The Young's modulus, bulk modulus and minimum optical phonon frequency of 14 crystals that contain gallium were computed with PET-MAD-S 1.6 in UPET. The table collects the results.

\begin{tabular}{lrrrr}
\hline
crystal & structure & Young's modulus (GPa) & bulk modulus (GPa) & min. optical phonon at Γ (cm⁻¹) \\
\hline
GaIn3Sb4 & Cm & 57.4 & 43.70 & 38.05 \\
GaIn3Sb3P & Pmm2 & 61.9 & 48.33 & 37.48 \\
Ga2In4Sb3As3 & Cm & 64.8 & 49.47 & 37.78 \\
Ga5SbAs4 & Cm & 95.0 & 59.77 & 62.96 \\
Al5Ga2As5P2 & R3m & 105.1 & 70.40 & 39.64 \\
AlGaInP3 & Imm2 & 104.8 & 74.22 & 76.57 \\
GaIn2AuP4 & Pmm2 & 61.0 & 74.73 & 59.03 \\
Sr2Ta2GaIr4 & C2/m & 105.1 & 109.16 & 72.35 \\
Ga2InAsN2 & Imm2 & 114.8 & 117.18 & 72.89 \\
Ga4Ru3 & C2/m & 94.9 & 118.82 & 60.09 \\
Al3Ga3As2N4 & P3m1 & 152.7 & 128.35 & 49.67 \\
Ga4N3F3 & C2 & 177.7 & 149.08 & 137.62 \\
Y4GaN5 & R-3m & 214.0 & 157.83 & 60.45 \\
Al3GaIn2N6 & P3m1 & 231.3 & 179.20 & 62.58 \\
\hline
\end{tabular}

The Young's modulus is highest for Al3GaIn2N6 and lowest for GaIn3Sb4. In general, a higher Young's modulus goes with a higher bulk modulus, with some exceptions. Compare Al5Ga2As5P2 and Ga4Ru3. The Young's modulus is 105.1 GPa for Al5Ga2As5P2 and 94.9 GPa for Ga4Ru3. The bulk modulus of Al5Ga2As5P2, 70.40 GPa, is nevertheless lower than that of Ga4Ru3, 118.82 GPa. Ga5SbAs4 and GaIn2AuP4 likewise depart from the trend. Of the two, Ga5SbAs4 has the higher Young's modulus (95.0 GPa and 61.0 GPa). The bulk modulus of Ga5SbAs4 (59.77 GPa) is nonetheless lower than that of GaIn2AuP4 (74.73 GPa). The mean Young's modulus is 178.1 GPa over the 5 crystals that contain nitrogen and 83.3 GPa over the remaining ones.